I ran PBEsol calculations in VASP for 13 films with (110) faces that contain iodine. The table gives their electron affinity, band gap and mean nearest-neighbour distance.

| crystal | crystal structure | film | electron affinity (eV) | band gap (eV) | mean nearest-neighbour distance (Å) |
|---|---|---|---|---|---|
| LiI(110) | rock salt | 4.2 Å | 2.13 | 3.831 | 2.686 |
| CsTl2I3(110) | – | 10 Å, Tl at the surface | 3.89 | 1.808 | 3.629 |
| Rb3I2Br(110) | P4/mmm | 12.1 Å | 1.75 | 3.348 | 3.584 |
| Li3Cu2I5(110) | – | 10 Å, Cu at the surface | 4.20 | 1.532 | 2.711 |
| CsRb2I3(110) | – | 10 Å, Rb at the surface | 2.06 | 3.049 | 3.782 |
| CsK2I3(110) | – | 10 Å, K at the surface | 2.32 | 2.908 | 3.715 |
| Na2Li3I5(110) | – | 10 Å, Na at the surface | 1.87 | 3.209 | 2.939 |
| K2Tl3I5(110) | – | 15 Å, K at the surface | 3.15 | 1.762 | 3.559 |
| CsI(110) | CsCl type | 12.7 Å | 1.50 | 3.468 | 3.864 |
| In2Tl3I5(110) | – | 15 Å, In at the surface | 4.13 | 0.913 | 3.474 |
| NaI(110) | rock salt | 11.3 Å | 2.38 | 3.168 | 3.128 |
| Ag3IBr2(110) | I4/mmm | 5.8 Å | 4.20 | 1.317 | 2.768 |
| Li3Ag2I5(110) | – | 10 Å, Ag at the surface | 4.17 | 1.702 | 2.875 |

Crystals with a larger band gap mostly have a smaller electron affinity. It is a tendency, not a strict rule. LiI(110) is one case that doesn't fit. Its band gap of 3.831 eV is larger than the 3.348 eV of Rb3I2Br(110). Its electron affinity of 2.13 eV is larger than the 1.75 eV of Rb3I2Br(110). Li3Cu2I5(110) and In2Tl3I5(110) form a further exception. Li3Cu2I5(110) has 1.532 eV for its band gap and In2Tl3I5(110) has 0.913 eV, so the band gap of Li3Cu2I5(110) is larger. Even so, Li3Cu2I5(110) has an electron affinity of 4.20 eV, which is larger than the 4.13 eV of In2Tl3I5(110). For the 3 crystals that contain thallium, I get a mean band gap of 1.494 eV. The remaining ones give 2.753 eV.